**Notes on density and band gap in crystals of space group I4_1/amd**

Calculated density and band gap for 12 crystals of space group I4_1/amd (RPBE, SIESTA). Measured volumes are usually a little smaller than those from RPBE, so its densities run slightly low.

```
crystal  density (g/cm³)  band gap (eV)
SiO2                 3.7            5.4
SrSi2                3.3            0.0
NbO2                 5.6            0.0
TiO2                 3.7            2.1
NaLuO2               7.0            3.8
NbAl                 5.8            0.0
ZrSiO4               4.5            4.4
NaYO2                4.2            4.2
ScAlN2               4.0            1.0
CaCrO4               2.9            2.3
TiAl                 3.7            0.0
ZrO2                 4.6            3.8
```

Mean band gap: 3.2 eV for the 8 crystals that contain oxygen, 0.2 eV for the rest. Plotted against the band gap, the density would show no clear pattern for these entries.